Calculated mean nearest-neighbour distance and electron affinity of sheets that contain nitrogen

In this section we turn to 9 sheets that contain nitrogen, whose mean nearest-neighbour distance and electron affinity were calculated with PBE+D3(BJ) using VASP and are set out in the table below.

```
crystal            form  mean nearest-neighbour distance (Å)  electron affinity (eV)
HfIN           2 layers                                2.443                    4.01
ZrBrN          3 layers                                2.390                    4.61
ZrNCl          3 layers                                2.336                    4.75
ZrHfN2Cl2      3 layers                                2.325                    4.59
ZrSnN2Cl2      2 layers                                2.316                    5.68
ZrTiN2Cl2  single layer                                2.212                    5.46
HfTiN2Cl2  single layer                                2.205                    5.21
TiBrN      single layer                                2.201                    5.62
MgSe3N     single layer                                2.053                    5.33
```

Of the crystals listed, HfIN has the largest mean nearest-neighbour distance, 2.443 Å, and MgSe3N the smallest, at 2.053 Å. A tendency can be seen between the two properties, in that a larger mean nearest-neighbour distance usually comes with a smaller electron affinity. Compare ZrSnN2Cl2 and MgSe3N. Although the mean nearest-neighbour distance of ZrSnN2Cl2 is larger (2.316 Å against 2.053 Å), its electron affinity (5.68 eV) is larger than the 5.33 eV of MgSe3N. ZrHfN2Cl2 and ZrSnN2Cl2 have nearly the same mean nearest-neighbour distance, 2.325 Å and 2.316 Å, but their electron affinities differ clearly, at 4.59 eV and 5.68 eV.